### Survey of mean nearest-neighbour distance and effective hole mass across crystals that contain zinc

The mean nearest-neighbour distance and effective hole mass tabulated here were calculated for 18 crystals that contain zinc. The calculations used LDA and were run in CP2K 2026.2. Of the quantities tabulated, only the mean atomic mass is obtained from the formula rather than calculated.

```
crystal              mean nearest-neighbour distance (Å)  mean atomic mass (u)  hole mass (mₑ)
Zn3Cd2Te5 (R3m)                                   2.6478                105.90            0.19
Zn4Te3Se (Pmm2)                                   2.5194                 90.41            0.19
Zn5Te4S (R3m)                                     2.5131                 86.94            0.19
MgZnTe2 (P3m1)                                    2.6682                 86.22            0.28
ZnCd3Se8 (R-3)                                    2.4912                 86.20            0.34
ZnHgS2 (P3m1)                                     2.3545                 82.52            0.14
Zn5TeSe4 (I-4m2)                                  2.4459                 77.04            0.21
Mg3Zn5Te2Se6 (P1)                                 2.4755                 70.55            0.29
Mg2Zn2CdSe5 (I-4m2)                               2.4892                 68.66            0.31
Zn4TeSeS2 (Pm)                                    2.3602                 66.53            0.31
MgZnSe2 (P3m1)                                    2.4589                 61.91            0.31
Mg5ZnSe6 (R3)                                     2.5026                 55.06            0.43
ZnSnN2 (R-3m)                                     2.2028                 53.03            0.62
MgZn2SnO4 (Cm)                                    1.9935                 42.22            1.39
ZnO (wurtzite)                                    1.9547                 40.69            0.41
MgZnSiGeP4 (I-4)                                  2.2967                 39.29            0.33
MgZn2O3 (Cmc2_1)                                  1.9555                 33.84            0.70
Mg2ZnAl2Si3N8 (Pm)                                1.7983                 22.77            0.99
```

As a rule, though not without exceptions, the crystals with a larger effective hole mass are those with a lower mean atomic mass. One departure from the trend involves ZnCd3Se8 and Mg3Zn5Te2Se6. The effective hole mass is 0.34 mₑ for ZnCd3Se8 and 0.29 mₑ for Mg3Zn5Te2Se6, whereas the mean atomic mass is 86.20 u and 70.55 u respectively, so the mean atomic mass of ZnCd3Se8 is higher despite its larger effective hole mass. Averaged over the 3 crystals that contain oxygen, the effective hole mass is 0.83 mₑ. For the remaining crystals the average is 0.34 mₑ.